Crystals that contain antimony: computed bulk modulus and elastic constant C44

The table below covers 13 crystals that contain antimony. Its columns give the bulk modulus and elastic constant C44. None of these values was measured. They come from SevenNet-0 calculations in SevenNet 0.13.0.

\begin{tabular}{lrrr}
\hline
crystal & structure & bulk modulus (GPa) & C44 (GPa) \\
\hline
CsSb2Se6 & Fd-3m & 36.54 & 2.11 \\
In2SbP & R3m & 38.37 & 9.77 \\
GaInSb2 & P3m1 & 35.78 & 12.40 \\
FeSb3 & Im-3 & 79.02 & 13.32 \\
LiLaSb2 & P4/nmm & 49.64 & 17.98 \\
Ga3SbP2 & P3m1 & 58.24 & 18.56 \\
GaSb & zinc blende & 41.23 & 18.62 \\
Al2SbAs & R3m & 54.98 & 20.84 \\
ThSbTe & P4/nmm & 63.93 & 23.20 \\
TiCoSb & half-Heusler & 112.29 & 29.39 \\
Sn2Sb2O7 & Fd-3m & 162.85 & 60.31 \\
Li3SbO4 & I4/mmm & 77.22 & 76.09 \\
Ta3Sb & Pm-3n & 218.86 & 76.81 \\
\hline
\end{tabular}

Crystals with a higher elastic constant C44 tend to have a higher bulk modulus as well. Take Al2SbAs and FeSb3. The elastic constant C44 of Al2SbAs is higher, 20.84 GPa against 13.32 GPa. But its bulk modulus is lower, 54.98 GPa against 79.02 GPa.